Mean nearest-neighbour distance and work function of films with (110) faces

Each row is one of 10 films with (110) faces. The columns give the mean nearest-neighbour distance and work function. These were calculated in VASP with PBEsol.

```
crystal        crystal structure    film  mean nearest-neighbour distance (Å)  work function (eV)
NbP(110)                  I4_1md   3.5 Å                                2.443               4.330
MnFeNiPd(110)               P4mm   5.7 Å                                2.460               4.589
Si(110)                 I4_1/amd  21.9 Å                                2.462               4.798
Pt(110)                      fcc   6.9 Å                                2.644               5.196
InP(110)               rock salt   9.7 Å                                2.659               4.667
Zn2AgAu(110)             Heusler   6.6 Å                                2.689               4.734
Al(110)                      fcc   5.7 Å                                2.778               4.146
YSb(110)               rock salt   8.7 Å                                3.002               3.940
LiPb(110)              CsCl type  12.4 Å                                3.027               3.732
LaTe(110)              rock salt  11.3 Å                                3.135               2.852
```

The mean nearest-neighbour distance ranges from 2.443 Å for NbP(110) to 3.135 Å for LaTe(110). The work function and the mean nearest-neighbour distance tend to move in opposite directions. A larger work function mostly goes with a smaller mean nearest-neighbour distance. One exception is Pt(110). It has a larger work function than NbP(110) (5.196 eV against 4.330 eV), but a larger mean nearest-neighbour distance (2.644 Å against 2.443 Å).